## Minimum direct gap, ionisation energy and electron affinity across sheets that contain selenium

For 12 sheets that contain selenium, the minimum direct gap, ionisation energy and electron affinity were computed at the HSEsol level with VASP. The table gives the results. Structures used here come from earlier relaxations with PBE+D3(BJ).

| crystal | form | minimum direct gap (eV) | ionisation energy (eV) | electron affinity (eV) |
|---|---|---|---|---|
| PtSe2 | parallel, Se over Pt | 1.64 | 5.702 | 4.52 |
| ZrSe2 | single layer | 1.83 | 6.065 | 5.06 |
| HfSeS | single layer | 1.47 | 6.361 | 4.95 |
| GeSnSe4 | 2 layers | 0.84 | 6.292 | 5.61 |
| Ga4TeSe3 | 2 layers | 1.99 | 5.910 | 4.01 |
| GeAsSe | 2 layers | 2.56 | 6.213 | 3.75 |
| SnSeS | 2 layers | 1.87 | 6.556 | 5.09 |
| SnSe2 | 5 layers | 1.44 | 6.399 | 5.30 |
| BiSbSe2I2 | single layer | 1.95 | 6.359 | 4.53 |
| WMoSe4 | 2 layers | 1.86 | 5.479 | 3.80 |
| In2SeS | 2 layers | 2.03 | 6.341 | 4.34 |
| MoSe2 | 4 layers | 2.05 | 5.407 | 4.08 |

No crystal in the table exceeds the electron affinity of GeSnSe4, and none falls below that of GeAsSe. Crystals with a larger electron affinity mostly have a smaller minimum direct gap. SnSeS and PtSe2 go against this tendency. SnSeS has the larger electron affinity (5.09 eV against 4.52 eV), yet its minimum direct gap, 1.87 eV, is larger than that of PtSe2, 1.64 eV. Crystals that contain tin (3 in the table) reach a mean electron affinity of 5.33 eV, compared with 4.34 eV for the rest. GeAsSe and WMoSe4 have nearly the same electron affinity, 3.75 eV and 3.80 eV, but clearly different minimum direct gaps, 2.56 eV and 1.86 eV.